## Films with (111) faces compared by net spin moment per atom and work function

For 7 films with (111) faces, net spin moment per atom and work function were computed using PBE in SIESTA, and the results are collected below. Structures used here were first relaxed at the PBEsol level.

| crystal | crystal structure | film | net moment per atom (μB) | work function (eV) |
|---|---|---|---|---|
| Cs2IrCl6(111) | Fm-3m | 5.8 Å | 0.11 | 5.5 |
| TaMnPt6(111) | – | 9 Å, Ta at the surface | 0.56 | 5.3 |
| Ni3Cu(111) | Cu3Au type | 10.1 Å | 0.40 | 5.0 |
| FePd3(111) | Cu3Au type | 8.8 Å | 1.05 | 4.9 |
| Co3Au(111) | Cu3Au type | 4.2 Å | 1.39 | 4.8 |
| Mn3Ge(111) | Cu3Au type | 6.2 Å | 1.42 | 4.3 |
| Fe(111) | bcc | 4.0 Å | 2.69 | 3.5 |

A larger net spin moment per atom tends to come with a smaller work function in this set. TaMnPt6(111) and Ni3Cu(111) go against this: TaMnPt6(111) has the larger net spin moment per atom (0.56 μB against 0.40 μB), yet its work function is larger, 5.3 eV against 5.0 eV. At 2.69 μB, the net spin moment per atom of Fe(111) is the largest in the set, while Cs2IrCl6(111) sits at the bottom with 0.11 μB.